# Data for crystals of four elements: elastic constant C33 and shear modulus

Listed below are 12 crystals of four elements with their elastic constant C33 and shear modulus. All values were computed with PET-OMat-S using UPET.

```json
[
  {"crystal": "ZrTiTaN3", "structure": "P3m1", "C33 (GPa)": 395, "shear modulus (GPa)": 124.0},
  {"crystal": "V3WSi2C2", "structure": "P3m1", "C33 (GPa)": 335, "shear modulus (GPa)": 118.2},
  {"crystal": "YScIn2N4", "structure": "I-4m2", "C33 (GPa)": 276, "shear modulus (GPa)": 92.5},
  {"crystal": "Al2Fe6Si3Sn", "structure": "P3m1", "C33 (GPa)": 290, "shear modulus (GPa)": 89.0},
  {"crystal": "NbAlCuRh", "structure": "P4mm", "C33 (GPa)": 210, "shear modulus (GPa)": 79.8},
  {"crystal": "Fe3CoNiPt", "structure": "P4mm", "C33 (GPa)": 244, "shear modulus (GPa)": 67.7},
  {"crystal": "MgCdNi4O8", "structure": "I-4m2", "C33 (GPa)": 164, "shear modulus (GPa)": 50.0},
  {"crystal": "Ga2FeMoGe2", "structure": "P-4m2", "C33 (GPa)": 253, "shear modulus (GPa)": 36.0},
  {"crystal": "Ga2In3As3P2", "structure": "R3m", "C33 (GPa)": 112, "shear modulus (GPa)": 29.6},
  {"crystal": "GaAgHg2S4", "structure": "I-42m", "C33 (GPa)": 66, "shear modulus (GPa)": 17.8},
  {"crystal": "MgCd2Te2Se", "structure": "P3m1", "C33 (GPa)": 62, "shear modulus (GPa)": 13.9},
  {"crystal": "RbAgC2N2", "structure": "R-3", "C33 (GPa)": 37, "shear modulus (GPa)": 3.5}
]
```

The table shows a broad positive relation between elastic constant C33 and shear modulus: a higher elastic constant C33 usually accompanies a higher shear modulus. The trend does not hold for Ga2FeMoGe2 relative to NbAlCuRh: elastic constant C33 253 GPa against 210 GPa, shear modulus 36.0 GPa against 79.8 GPa. The crystal with the higher elastic constant C33 thus has the lower shear modulus.